The unnamed code was used with r2SCAN to calculate the density of states near the Fermi level, band gap and volume per atom of 12 crystals of space group R3c. The table gives the results.

| crystal | DOS within 0.2 eV of the Fermi level (states/eV per atom) | band gap (eV) | volume per atom (Å³) |
|---|---|---|---|
| VCrO3 | 0.176 | 0.00 | 9.80 |
| VFeO3 | 0.365 | 0.00 | 9.94 |
| TiCrO3 | 0.716 | 0.00 | 10.07 |
| RuBiO3 | 0.616 | 0.00 | 12.12 |
| CaHgH3 | 0.176 | 0.00 | 14.47 |
| CaHgF3 | 0.452 | 0.00 | 16.51 |
| HgPbF3 | 0.554 | 0.00 | 17.43 |
| SrHgF3 | 0.375 | 0.00 | 18.80 |
| CaHgCl3 | 0.611 | 0.00 | 28.56 |
| SrHgCl3 | 0.397 | 0.00 | 31.41 |
| CaHgBr3 | 0.523 | 0.00 | 33.05 |
| CaHgI3 | 0.495 | 0.00 | 40.22 |

In volume per atom, CaHgI3 leads the table with 40.22 Å³. VCrO3 comes last with 9.80 Å³. No clear trend links the density of states near the Fermi level to the volume per atom in these crystals.